We calculated the change in volume per atom and distance to the site's neighbours of 11 palladium-doped crystals with SevenNet-0 in SevenNet 0.13.0, and the results are listed below.

| crystal | crystal structure | defect | change in volume (%) | mean distance to neighbours (Å) |
|---|---|---|---|---|
| LiH | rock salt | Pd-doped, cell of 54 atoms | 2.8 | 1.91 |
| SrTiO3 | I4/mcm | Pd-doped, cell of 40 atoms | 0.5 | 2.02 |
| HfO2 | I4_1/amd | Pd-doped, cell of 30 atoms | -0.8 | 2.07 |
| RuB2 | Pmmn | Pd-doped, cell of 48 atoms | 0.5 | 2.27 |
| AlNi6Cu | P4/mmm | Pd-doped, cell of 32 atoms | 1.1 | 2.55 |
| AlCo | CsCl type | Pd-doped, cell of 32 atoms | 1.5 | 2.56 |
| MnNi | CsCl type | Pd-doped, cell of 32 atoms | 1.7 | 2.61 |
| NiRu | R-3m | Pd-doped, cell of 32 atoms | 1.3 | 2.68 |
| InNi3 | Cu3Au type | Pd-doped, cell of 32 atoms | 1.4 | 2.71 |
| ScAl | CsCl type | Pd-doped, cell of 32 atoms | -0.6 | 2.86 |
| Ag | fcc | Pd-doped, cell of 27 atoms | -0.6 | 2.92 |

The distance to the site's neighbours ranges from 1.91 Å for Pd-doped LiH up to 2.92 Å for Pd-doped Ag. Sorting by distance to the site's neighbours leaves the change in volume per atom scattered without a clear pattern.